**Computed change in volume per atom, distance to the site's neighbours and density of states near the Fermi level for point defects in crystals that contain niobium**

Below are 8 point defects in crystals that contain niobium with their change in volume per atom, distance to the site's neighbours and density of states near the Fermi level. The values come from calculations with r2SCAN, run in VASP.

```
crystal     crystal structure                      defect  change in volume (%)  mean distance to neighbours (Å)  DOS within 0.4 eV of the Fermi level (states/eV per atom)
Nb4AsP3                    C2                     16.7% O                  -2.8                           2.4963                                                       0.33
TaNb3As2P2               Pmm2                       25% S                  -0.3                           2.5499                                                       0.30
ZrTi3NbN5                I4mm                       20% S                  13.7                           2.5726                                                       0.39
NbW2Mo3C6                P3m1                     5.56% B                   0.5                           2.2474                                                       0.31
YNb6Sn6                P6/mmm                    16.7% Al                  -1.1                           2.8847                                                       0.45
Nb                        bcc  Ru-doped, cell of 32 atoms                  -0.9                           2.7928                                                       1.28
TaNbN2                    P-6                     11.1% W                  -0.3                           2.0040                                                       0.15
NbV2WSi8                 Pmmm  Mn-doped, cell of 24 atoms                  -1.3                           2.5468                                                       0.31
```

At 2.8847 Å, the distance to the site's neighbours of YNb6Sn6 with 16.7% Al is the largest here. The distance to the site's neighbours of TaNbN2 with 11.1% W, 2.0040 Å, is the smallest. In general, the higher the density of states near the Fermi level, the larger the distance to the site's neighbours. An exception is Nb4AsP3 with 16.7% O. It has a higher density of states near the Fermi level than TaNb3As2P2 with 25% S (0.33 states/eV per atom and 0.30 states/eV per atom), yet a smaller distance to the site's neighbours (2.4963 Å and 2.5499 Å).